## Calculated effective hole mass and band gap for crystals of space group Pm

The table lists effective hole mass and band gap for 10 crystals of space group Pm. All values were calculated with LDA in GPAW 26.7.0 with local orbitals. Before these calculations, each structure was relaxed with r2SCAN+rVV10.

<table>
<tr><th>crystal</th><th>hole mass (mₑ)</th><th>band gap (eV)</th></tr>
<tr><td>Sn4Te2SeS</td><td>0.16</td><td>0.310</td></tr>
<tr><td>Pb8Te3Se4S</td><td>0.13</td><td>0.313</td></tr>
<tr><td>Ge4Te2SeS</td><td>0.50</td><td>0.314</td></tr>
<tr><td>Ge2Sn2Te3Se</td><td>0.32</td><td>0.321</td></tr>
<tr><td>Ge4Te3Se</td><td>0.17</td><td>0.331</td></tr>
<tr><td>Pb4TeSe2S</td><td>0.18</td><td>0.364</td></tr>
<tr><td>Ge8Te3Se4S</td><td>0.57</td><td>0.653</td></tr>
<tr><td>Ge4TeSe2S</td><td>0.75</td><td>0.739</td></tr>
<tr><td>Ge4Se3S</td><td>1.37</td><td>0.871</td></tr>
<tr><td>WMoO6</td><td>1.70</td><td>1.301</td></tr>
</table>

The band gap and the effective hole mass tend to rise together. Crystals with a larger band gap mostly have a larger effective hole mass. Ge4Te3Se and Ge4Te2SeS form an exception. Ge4Te3Se has a larger band gap (0.331 eV against 0.314 eV). Its effective hole mass is smaller all the same (0.17 mₑ against 0.50 mₑ). The band gap spans from 0.310 eV for Sn4Te2SeS to 1.301 eV for WMoO6.